Crystals of space group R3m that contain arsenic: calculated mean nearest-neighbour distance and formation energy

For 12 crystals of space group R3m that contain arsenic, the table gives the mean nearest-neighbour distance and formation energy. These values come from calculations with LDA, carried out in CP2K 2026.2. Unlike the other columns, the mean atomic mass needs no calculation beyond the chemical formula.

```
crystal       mean nearest-neighbour distance (Å)  formation energy (eV/atom)  mean atomic mass (u)
B12AsP                                     1.7588                       −0.24                  16.8
Ga3In2As4N                                 2.3258                       −0.20                  75.3
GaTlAsP                                    2.4248                       −0.06                  95.0
Al3GaInAs5                                 2.4501                       −0.39                  64.0
AlGa2In2As5                                2.4679                       −0.29                  77.1
Al2In2As3P                                 2.4711                       −0.34                  67.4
Al4Sb2AsP                                  2.4724                       −0.32                  57.2
AlGaIn2As4                                 2.4808                       −0.28                  78.3
Al2Ga5Sb4As3                               2.5122                       −0.23                  79.6
Al3Ga2Sb3As2                               2.5240                       −0.24                  73.6
In5SbAs4                                   2.6321                       −0.18                  99.6
In4Sb3As                                   2.7284                       −0.12                 112.4
```

The highest formation energy in the table belongs to GaTlAsP, at −0.06 eV/atom, and the lowest to Al3GaInAs5, at −0.39 eV/atom. If we compare the mean atomic mass with the formation energy, we find that the two rise together for the most part. The tendency does not always hold. For Al2In2As3P the mean atomic mass is 67.4 u, for B12AsP it is 16.8 u. The formation energy of Al2In2As3P is −0.34 eV/atom, which is lower than the −0.24 eV/atom of B12AsP. Likewise, when we compare AlGa2In2As5 with Al3Ga2Sb3As2, AlGa2In2As5 has the higher mean atomic mass of the two, at 77.1 u versus 73.6 u, whereas its formation energy, −0.29 eV/atom, is lower than that of Al3Ga2Sb3As2, which is −0.24 eV/atom. Among the crystals, 7 contain aluminium. Their mean formation energy is −0.30 eV/atom, whereas that of the others is −0.16 eV/atom.